## Results for density and volume per atom of elemental crystals

In the table that follows, 8 elemental crystals are listed together with their density and volume per atom, as calculated with PBE in VASP.

| crystal | density (g/cm³) | volume per atom (Å³) |
|---|---|---|
| C (Pnnn) | 3.5 | 5.62 |
| C (P4_232) | 2.7 | 7.35 |
| Mg (I4_1/amd) | 2.9 | 14.06 |
| W (Pm-3m) | 16.7 | 18.25 |
| S (Ia-3d) | 2.6 | 20.27 |
| Ga (Cmce) | 5.7 | 20.35 |
| Au (Fm-3m) | 15.2 | 21.49 |
| Ca (P4/nmm) | 1.6 | 41.84 |

The values of the volume per atom extend from 5.62 Å³, obtained for C (Pnnn), up to 41.84 Å³, obtained for Ca. Within this set of crystals, the density shows no evident dependence on the volume per atom. For any crystal, the density equals the mean atomic mass divided by the volume per atom, where a mass in u and a volume in Å³ yield g/cm³ after multiplication by 1.6605.